# Calculated density and volume per atom of crystals of space group P3m1

For 12 crystals of space group P3m1, the density and volume per atom were calculated with PET-MAD-S 1.6, using UPET. The table collects the results. The mean atomic mass is not a calculated result. It follows directly from the formula.

```
crystal,density (g/cm³),mean atomic mass (u),volume per atom (Å³)
Si11Ge,2.6,31.80,20.4
Al5GaP6,2.6,32.54,20.5
ZrSi4C5,3.8,26.36,11.5
K2Sn2SbP,3.9,78.06,33.0
Al5GaAs6,3.9,54.51,22.9
MgZn2CdSe4,4.8,72.92,25.1
Ga4SbAs2P,5.1,72.68,23.6
Cu2SeS,5.3,59.53,18.6
Cd2TeSe,5.6,107.85,32.0
In3Sb2As,5.6,110.48,32.7
Zn3Pb3Te5Se,6.0,127.89,35.3
Ta2NbCrN4,9.6,70.35,12.2
```

In general, the density is higher where the mean atomic mass is higher, though not in every case. The tendency does not hold for K2Sn2SbP and Cu2SeS. The mean atomic mass of K2Sn2SbP is higher (78.06 u against 59.53 u), but its density is lower (3.9 g/cm³ against 5.3 g/cm³). K2Sn2SbP is less dense than Cu2SeS although its atoms are heavier. The reason is volume: each atom of K2Sn2SbP takes up 33.0 Å³, against 18.6 Å³ for Cu2SeS. Density is mean atomic mass over volume per atom, so the extra room outweighs the extra mass.